# Computed values for crystals that contain zinc: minimum direct gap, density and mean nearest-neighbour distance

The following table gathers 15 crystals that contain zinc. For each of them, the minimum direct gap, density and mean nearest-neighbour distance were obtained by calculation with revTPSS in VASP 6.6.1.

```
crystal	minimum direct gap (eV)	density (g/cm³)	mean nearest-neighbour distance (Å)
ZnO (wurtzite)	0.68	5.648	1.978
ZnO (zinc blende)	0.57	5.656	1.980
ZnCdSnO3 (Pmm2)	0.79	5.528	2.030
Mg3Zn2O5 (I4/mmm)	3.04	4.902	2.109
Mg2ZnO3 (P-3m1)	3.16	4.694	2.111
ZnO (rock salt)	2.12	6.876	2.142
CaZn2N2 (P-3m1)	0.65	5.386	2.174
SrZn2N2 (P-3m1)	0.45	6.079	2.238
ZnHgS2 (R3m)	0.50	6.056	2.386
MgZnSe2 (P3m1)	1.87	4.191	2.485
Zn4Te3Se (P-43m)	1.28	5.610	2.545
SrZn2P2 (P-3m1)	1.01	4.594	2.573
ZnTe (zinc blende)	1.53	5.721	2.630
SrZn2As2 (P-3m1)	0.47	5.531	2.654
ZnCdTe2 (R3m)	0.93	5.663	2.695
```

- The mean nearest-neighbour distance spans a range from 1.978 Å for ZnO (wurtzite) up to 2.695 Å for ZnCdTe2.
- In this set of crystals, knowing the mean nearest-neighbour distance tells us little about the minimum direct gap. The two show no clear connection.
- Consider the series SrZn2N2 2.238 Å, SrZn2P2 2.573 Å, SrZn2As2 2.654 Å. One element is replaced by the next one down its group, and each time the mean nearest-neighbour distance increases.